**Density of states near the Fermi level and Fermi velocity across crystals of two elements**

Calculations with LDA in SIESTA supplied the density of states near the Fermi level and Fermi velocity for the 8 crystals of two elements listed here. The crystal structures used here had previously been relaxed with r2SCAN.

| crystal | structure | DOS within 0.2 eV of the Fermi level (states/eV per atom) | mean Fermi velocity (×10⁵ m/s) |
|---|---|---|---|
| Pt2Si | I4/mmm | 0.3 | 10.53 |
| TiRu | CsCl type | 0.3 | 6.68 |
| IrRu3 | Imm2 | 0.8 | 5.80 |
| IrMo | Pmma | 0.7 | 5.64 |
| VIr3 | Cu3Au type | 0.6 | 4.77 |
| Ni2Si | antifluorite | 0.7 | 4.43 |
| PdRu | P4/mmm | 1.6 | 3.75 |
| MnFe3 | Cu3Au type | 1.7 | 2.07 |

Broadly speaking, density of states near the Fermi level and Fermi velocity move in opposite directions in this table. One departure from the rule concerns IrRu3 and VIr3. Although IrRu3 has the higher density of states near the Fermi level (0.8 states/eV per atom, compared with 0.6 states/eV per atom), its Fermi velocity of 5.80 ×10⁵ m/s is higher than the 4.77 ×10⁵ m/s of VIr3.